The table below lists the band gap and effective hole mass of 7 crystals that contain scandium, calculated with PBEsol in FLEUR. The starting point for these calculations was a set of structures already relaxed with PBE. The column for the mean atomic mass requires no calculation, as it is given by the formula of each crystal.

| crystal | band gap (eV) | hole mass (mₑ) | mean atomic mass (u) |
|---|---|---|---|
| Sc2AlInN4 (Pmmm) | 0.8 | 0.329 | 36 |
| Sc2AlGaN4 (P-1) | 1.0 | 0.398 | 30 |
| LaScAl2O6 (R32) | 3.7 | 0.986 | 33 |
| Sc3GaN4 (R-3m) | 0.5 | 0.591 | 33 |
| Sc4In3N7 (C2/m) | 1.4 | 0.469 | 44 |
| Sc6AlInN8 (Pmmm) | 0.5 | 0.359 | 33 |
| Sc3Al3Ga2N8 (P3m1) | 2.6 | 0.635 | 29 |

In most cases, a crystal with a larger band gap also has a larger effective hole mass, though this should be read as a tendency rather than a strict rule. Sc2AlGaN4 is one case that doesn't fit. Its band gap of 1.0 eV is larger than the 0.5 eV of Sc3GaN4. Its effective hole mass of 0.398 mₑ is smaller than the 0.591 mₑ of Sc3GaN4. Among the crystals, 3 contain indium. Their band gap averages 0.9 eV, and that of the others averages 2.0 eV.